# Data brief on crystals of three elements: formation energy and minimum direct gap

Below are the formation energy and minimum direct gap of 6 crystals of three elements, each calculated with PBE+D3(BJ) using SIESTA.

```
crystal    structure  formation energy (eV/atom)  minimum direct gap (eV)
Bi4Sb2Te9       C2/m                     −0.2040                      0.2
Sb2Te2Se         R3m                     −0.1731                      0.2
Mg2AsCl         P3m1                     −1.1388                      1.4
AlAgS2          P3m1                     −0.8365                      1.9
LaAlO3          R-3c                     −3.4819                      3.9
K3BrCl2         Immm                     −2.2306                      4.9
```

Crystals with a higher formation energy mostly have a smaller minimum direct gap, though not in every case. AlAgS2 and Mg2AsCl do not fit the tendency. With −0.8365 eV/atom against −1.1388 eV/atom, AlAgS2 has the higher formation energy, while its minimum direct gap of 1.9 eV is larger than the 1.4 eV of Mg2AsCl.